The table lists the volume per atom and density of 7 crystals that contain gallium, calculated with PET-OMat-S in UPET 0.3.1. Unlike the other columns, the mean atomic mass is not calculated but taken from the formula.

| crystal | mean atomic mass (u) | volume per atom (Å³) | density (g/cm³) |
|---|---|---|---|
| Al3Ga3As2PN3 (P31m) | 43 | 16.7 | 4.3 |
| AlGa2SbN2 (P3m1) | 53 | 18.0 | 4.9 |
| AlGa3Sb2As2 (Pmm2) | 79 | 26.8 | 4.9 |
| Sc2GaInCd2O8 (C2/m) | 45 | 13.3 | 5.6 |
| Ga4Ag (Ccce) | 77 | 19.4 | 6.6 |
| Zr3Hf2Ga (P-6m2) | 117 | 22.1 | 8.8 |
| GaIn5Pt3 (I-4m2) | 137 | 21.9 | 10.4 |

Among these crystals, the volume per atom is largest for AlGa3Sb2As2 (26.8 Å³) and smallest for Sc2GaInCd2O8 (13.3 Å³). As a tendency, the mean atomic mass increases with the volume per atom. An exception appears when AlGa3Sb2As2 is compared with GaIn5Pt3. With a volume per atom of 26.8 Å³ against 21.9 Å³, AlGa3Sb2As2 has the larger volume per atom, while its mean atomic mass (79 u) is lower than that of GaIn5Pt3 (137 u). These results do not establish that every crystal listed can be synthesised. Some of the crystals are known only from calculations.